Volume per atom and density across a set of crystals that contain platinum

For 6 crystals that contain platinum the table gives volume per atom and density. The numbers were calculated with revPBE, run in VASP 6.6.1. Unlike the other columns, the mean atomic mass is fixed by the formula rather than calculated.

```
crystal  structure  volume per atom (Å³)  density (g/cm³)  mean atomic mass (u)
PdPt          R-3m                  15.6            16.02                150.75
CuPt        P4/nmm                  14.1            15.23                129.31
FePt        P4/mmm                  14.2            14.63                125.46
PtSe       WC type                  19.6            11.63                137.03
YPt      rock salt                  24.4             9.65                141.99
PtTe2    CdI2 type                  27.0             9.22                150.09
```

A larger volume per atom usually comes with a lower density here, with some exceptions. PdPt breaks this: its volume per atom is larger than that of CuPt, 15.6 Å³ against 14.1 Å³, yet its density is higher, 16.02 g/cm³ against 15.23 g/cm³. Take the ratio that defines density, mean atomic mass over volume per atom. PdPt has the larger volume, but its mean atomic mass is 150.75 u, against 129.31 u for CuPt. That is why PdPt comes out as the denser crystal. The density spans from PtTe2, at 9.22 g/cm³, to PdPt, at 16.02 g/cm³.